## Crystals of three elements compared by volume per atom and maximum atomic spin moment

Below are the volume per atom and maximum atomic spin moment of 9 crystals of three elements. They come from r2SCAN calculations in VASP.

| crystal | structure | volume per atom (Å³) | max. spin moment of an atom (μB) |
|---|---|---|---|
| Cu3Si4O12 | Im-3 | 8.40 | 0.240 |
| TiBO3 | R-3c | 9.38 | 0.923 |
| AlFeCo2 | Heusler | 11.31 | 2.898 |
| CoSnO3 | R-3 | 11.38 | 2.689 |
| Mn5AlSi4 | P4/mmm | 11.64 | 2.673 |
| Fe4Co3Pt | Cmmm | 12.12 | 3.111 |
| AlCoCu2 | P-3m1 | 12.20 | 1.988 |
| CoNiMo2 | P3m1 | 13.43 | 1.583 |
| HfTiCl6 | Fm-3m | 29.98 | 1.509 |

HfTiCl6 has the largest volume per atom, 29.98 Å³. Cu3Si4O12 has the smallest volume per atom, 8.40 Å³. No clear trend connects the volume per atom with the maximum atomic spin moment in this set.